Crystals of space group Amm2: volume per atom and density

Using PBE in VASP, we obtained the volume per atom and density of 17 crystals of space group Amm2. The table shows them. The mean atomic mass follows directly from the composition. It is not computed.

```
crystal   volume per atom (Å³)  mean atomic mass (u)  density (g/cm³)
LiH5                       5.2                   2.0              0.6
AlH5                       8.6                   5.3              1.0
Be2H3O                     7.7                   6.2              1.3
ScAl4N                    19.9                  27.8              2.3
HfB5C2                    10.2                  32.1              5.2
Mg6NbSi                   20.0                  33.4              2.8
Ca3Cl2                    35.5                  38.2              1.8
NbFe2N3                   13.4                  41.1              5.1
AlB3As4                   16.4                  44.9              4.6
Al3BAs4                   21.1                  48.9              3.8
SrHf2O5                   13.9                  65.6              7.8
ZrTiGe4                   17.5                  71.6              6.8
Ga4SbAs3                  25.3                  78.2              5.1
Ag9Ru7                    15.9                 104.9             10.9
LuSc                      27.0                 110.0              6.8
Au3SbS3                   23.1                 115.5              8.3
Tl3ICl2                   41.2                 135.2              5.4
```

Crystals with a larger volume per atom tend to have a higher mean atomic mass. An exception is Ca3Cl2. Its volume per atom of 35.5 Å³ is larger than the 15.9 Å³ of Ag9Ru7. Its mean atomic mass of 38.2 u is lower than the 104.9 u of Ag9Ru7. The volume per atom ranges from 5.2 Å³ for LiH5 to 41.2 Å³ for Tl3ICl2. The mean volume per atom is 7.2 Å³ among the 3 crystals that contain hydrogen and 21.5 Å³ among the remaining ones.